For 9 crystals that contain lanthanum, the table gives mean nearest-neighbour distance, formation energy and density. The values come from r2SCAN calculations that I run in VASP 6.6.1.

\begin{tabular}{lrrrr}
\hline
crystal & structure & mean nearest-neighbour distance (Å) & formation energy (eV/atom) & density (g/cm³) \\
\hline
LaInPt & P-62m & 2.957 & -1.115 & 10.350 \\
La2MgTlAg4 & P4/mmm & 3.112 & -0.280 & 8.206 \\
La2ZnNiO6 & R-3 & 2.008 & -2.592 & 7.171 \\
LaGa2Co & Cmcm & 2.606 & -0.477 & 7.157 \\
Ba2LaAg3O7 & Pmmm & 2.218 & -1.775 & 6.850 \\
La2In & P6\_3/mmc & 3.364 & -0.487 & 6.614 \\
NaLaSn2O6 & Imm2 & 2.119 & -2.385 & 6.391 \\
Ba2LaNbO6 & P4/mmm & 2.277 & -3.102 & 5.988 \\
LaAl2GaSb4 & Cm & 2.715 & -0.358 & 5.037 \\
\hline
\end{tabular}

La2ZnNiO6 has the smallest mean nearest-neighbour distance, 2.008 Å, and La2In the largest, 3.364 Å. On the whole, the mean nearest-neighbour distance rises with the formation energy: where the formation energy is higher, the mean nearest-neighbour distance tends to be larger too. Compare LaGa2Co with LaInPt. The formation energy is -0.477 eV/atom for LaGa2Co and -1.115 eV/atom for LaInPt. The mean nearest-neighbour distance is 2.606 Å and 2.957 Å. So LaGa2Co has the higher formation energy and yet the smaller mean nearest-neighbour distance.